### Table: formation energy, density and mean nearest-neighbour distance for crystals that contain lead

This table lists the formation energy, density and mean nearest-neighbour distance of 14 crystals that contain lead. All values were calculated with PBEsol in VASP.

| crystal | formation energy (eV/atom) | density (g/cm³) | mean nearest-neighbour distance (Å) |
|---|---|---|---|
| ZrHfPb2O6 (Imm2) | −2.6131 | 9.1 | 2.096 |
| Zn5PbTe5Se (P3m1) | −0.3545 | 5.9 | 2.623 |
| SnPbPBr (P2/m) | −0.3632 | 6.6 | 2.908 |
| BaPbO3 (Imma) | −1.7952 | 8.2 | 2.278 |
| Ba3Sr3Pb2S2 (P-4m2) | −1.0239 | 4.9 | 3.115 |
| CaGeSnPb5O2 (Amm2) | −0.5541 | 9.0 | 2.533 |
| GeSn2Pb (Pmm2) | 0.1469 | 6.5 | 2.740 |
| BeSn2Pb2Te5 (P4mm) | −0.0067 | 7.4 | 2.943 |
| ZrNb2Pb3O9 (Cm) | −2.2452 | 8.5 | 2.131 |
| SiPb2N4 (I-42d) | 0.2744 | 8.5 | 1.881 |
| Li4HgRh2Pb (R3m) | −0.2585 | 8.6 | 2.668 |
| CaZr2Pb2 (P4/nmm) | 0.0483 | 7.6 | 3.021 |
| PbSbO3 (Fm-3m) | −1.2435 | 8.6 | 2.212 |
| MgPb2TeSe2 (Imm2) | −0.6413 | 7.2 | 2.885 |

In this set, ZrHfPb2O6 has the highest density: 9.1 g/cm³. Ba3Sr3Pb2S2 lies at the other end, with 4.9 g/cm³. The density and the mean nearest-neighbour distance tend to move in opposite directions in this table. A crystal with a higher density will most often have a smaller mean nearest-neighbour distance. A few may break the pattern.

Not every pair follows the trend. For CaZr2Pb2 the density is 7.6 g/cm³ and the mean nearest-neighbour distance is 3.021 Å. For Zn5PbTe5Se they are 5.9 g/cm³ and 2.623 Å. So CaZr2Pb2 has the higher density, but its mean nearest-neighbour distance is larger. CaGeSnPb5O2 and SiPb2N4 likewise go against the tendency. With 9.0 g/cm³, CaGeSnPb5O2 has a higher density than SiPb2N4, which has 8.5 g/cm³. But the mean nearest-neighbour distance of CaGeSnPb5O2 is larger: 2.533 Å, compared with 1.881 Å for SiPb2N4. Split the table in two. The 5 crystals that contain oxygen have a mean density of 8.7 g/cm³. The others have a mean of 7.0 g/cm³.